Point defects in crystals that contain phosphorus and their calculated outward shift of the neighbours, maximum shift of a host atom and defect formation energy

For 10 point defects in crystals that contain phosphorus, I calculated the outward shift of the neighbours, maximum shift of a host atom and defect formation energy with PBEsol, using the unnamed plane-wave code. The values are collected below.

```json
[
  {"crystal": "Al4Ga2P3N3", "crystal structure": "P3m1", "defect": "N vacancy (site 1 of 3), cell of 47 atoms", "mean outward shift of neighbours (Å)": -0.023, "max. shift of a host atom (Å)": 0.4, "defect formation energy (eV)": 3.722},
  {"crystal": "Ni2AsP", "crystal structure": "C2/m", "defect": "Ni vacancy (next to 2 As, 2 Ni and 4 P), cell of 31 atoms", "mean outward shift of neighbours (Å)": -0.060, "max. shift of a host atom (Å)": 0.3, "defect formation energy (eV)": 1.027},
  {"crystal": "GaP", "crystal structure": "zinc blende", "defect": "Ga-on-P antisite, cell of 32 atoms", "mean outward shift of neighbours (Å)": 0.063, "max. shift of a host atom (Å)": 0.1, "defect formation energy (eV)": 3.504},
  {"crystal": "GaIn2P3", "crystal structure": "P3m1", "defect": "In-on-Ga antisite (site 2 of 2), cell of 36 atoms", "mean outward shift of neighbours (Å)": 0.135, "max. shift of a host atom (Å)": 0.1, "defect formation energy (eV)": 0.194},
  {"crystal": "Sr3P2", "crystal structure": "P-3m1", "defect": "Sr vacancy (12-fold site), cell of 29 atoms", "mean outward shift of neighbours (Å)": -0.100, "max. shift of a host atom (Å)": 0.4, "defect formation energy (eV)": 0.943},
  {"crystal": "Sr2Au2AsP", "crystal structure": "P-6m2", "defect": "Au vacancy (next to 3 As), cell of 23 atoms", "mean outward shift of neighbours (Å)": -0.103, "max. shift of a host atom (Å)": 0.1, "defect formation energy (eV)": 0.741},
  {"crystal": "NiMoP", "crystal structure": "P-62m", "defect": "Mo vacancy, cell of 26 atoms", "mean outward shift of neighbours (Å)": -0.020, "max. shift of a host atom (Å)": 0.1, "defect formation energy (eV)": 0.767},
  {"crystal": "Al5GaAs2P4", "crystal structure": "P3m1", "defect": "Ga-on-P antisite (site 1 of 4), cell of 36 atoms", "mean outward shift of neighbours (Å)": 0.101, "max. shift of a host atom (Å)": 0.1, "defect formation energy (eV)": 3.491},
  {"crystal": "Co2P", "crystal structure": "I4/mmm", "defect": "Co vacancy, +1.5% biaxial strain in the (001) plane, cell of 23 atoms", "mean outward shift of neighbours (Å)": 0.025, "max. shift of a host atom (Å)": 0.1, "defect formation energy (eV)": 1.600},
  {"crystal": "Na6BiP", "crystal structure": "P-6m2", "defect": "Na vacancy (3-fold site), cell of 23 atoms", "mean outward shift of neighbours (Å)": -0.137, "max. shift of a host atom (Å)": 0.2, "defect formation energy (eV)": 1.161}
]
```

In this set of crystals, the maximum shift of a host atom and the defect formation energy do not appear to be related in any clear way.

Only neutral defects are considered here, and the energies assume exchange of atoms with the pure elements.